**Crystals that contain zinc: effective electron mass, effective hole mass and band gap**

The table lists effective electron mass, effective hole mass and band gap for 11 crystals that contain zinc. All values were calculated at the PBEsol level with FLEUR MaX-R8.1.

\begin{tabular}{lrrrr}
\hline
crystal & structure & electron mass (mₑ) & hole mass (mₑ) & band gap (eV) \\
\hline
MgZn3O4 & P-43m & 0.20 & 0.561 & 1.27 \\
MgZnSe2 & Fd-3m & 0.22 & 0.528 & 0.33 \\
MgZn2CdO4 & Amm2 & 0.18 & 0.486 & 0.68 \\
ZnO & wurtzite & 0.13 & 0.403 & 0.71 \\
SrZnAsF & P4/nmm & 0.22 & 0.340 & 0.69 \\
ZnO & zinc blende & 0.12 & 0.340 & 0.61 \\
MgZnSe2 & P3m1 & 0.13 & 0.335 & 1.57 \\
MgZnTeSe & Pmm2 & 0.13 & 0.308 & 1.21 \\
ZnBeCdSe3 & P3m1 & 0.11 & 0.304 & 1.07 \\
Zn2PI & R3m & 0.16 & 0.226 & 0.80 \\
NaZnP & half-Heusler & 0.06 & 0.146 & 0.62 \\
\hline
\end{tabular}

SrZnAsF has an effective hole mass of 0.340 mₑ and MgZnSe2 (P3m1) one of 0.335 mₑ. Their effective electron mass values, 0.22 mₑ and 0.13 mₑ, lie well apart. In this table, effective hole mass and effective electron mass tend to rise together. The tendency does not hold for ZnO (zinc blende) compared with Zn2PI. ZnO (zinc blende) has the larger effective hole mass, 0.340 mₑ against 0.226 mₑ. Its effective electron mass of 0.12 mₑ is still smaller than the 0.16 mₑ of Zn2PI.